### Sheets that contain tin and their calculated mean nearest-neighbour distance, ionisation energy, layer spacing and electron affinity

Calculations with LDA in SIESTA 5.4.2 give the mean nearest-neighbour distance, ionisation energy, layer spacing and electron affinity listed below for 15 sheets that contain tin.

```
crystal         form  mean nearest-neighbour distance (Å)  ionisation energy (eV)  layer spacing (Å)  electron affinity (eV)
HfSnO3      2 layers                                 2.08                     5.0              6.397                   2.690
SnO         4 layers                                 2.23                     4.2              4.683                   4.145
SnPb2O3     2 layers                                 2.25                     4.0              4.830                   2.934
PtSnS4      3 layers                                 2.41                     5.9              5.224                   5.237
PtSnSe2S2   2 layers                                 2.46                     5.8              5.335                   4.984
TiSn2S6     2 layers                                 2.49                     6.4              5.546                   6.083
ZrSn2S6     2 layers                                 2.56                     6.7              5.620                   6.007
ZrSn3S8     2 layers                                 2.56                     6.6              5.575                   6.051
TiSnSe4     2 layers                                 2.57                     5.8              5.925                   5.707
SnS2        2 layers                                 2.58                     6.6              5.524                   5.410
GeSnSe4     2 layers                                 2.61                     5.9              5.762                   5.806
SnSeS       2 layers                                 2.63                     6.2              5.723                   5.498
SnSe2       2 layers                                 2.72                     6.1              5.793                   5.533
GeSnBi4Te8  2 layers                                 3.03                     5.1             13.613                   4.545
SnSb2Te4    2 layers                                 3.04                     4.8             13.567                   4.446
```

Crystals with a larger electron affinity tend to have a higher ionisation energy as well. An exception is found in GeSnSe4 and SnS2: although the electron affinity of GeSnSe4 is larger (5.806 eV against 5.410 eV), its ionisation energy is lower than that of SnS2 (5.9 eV against 6.6 eV).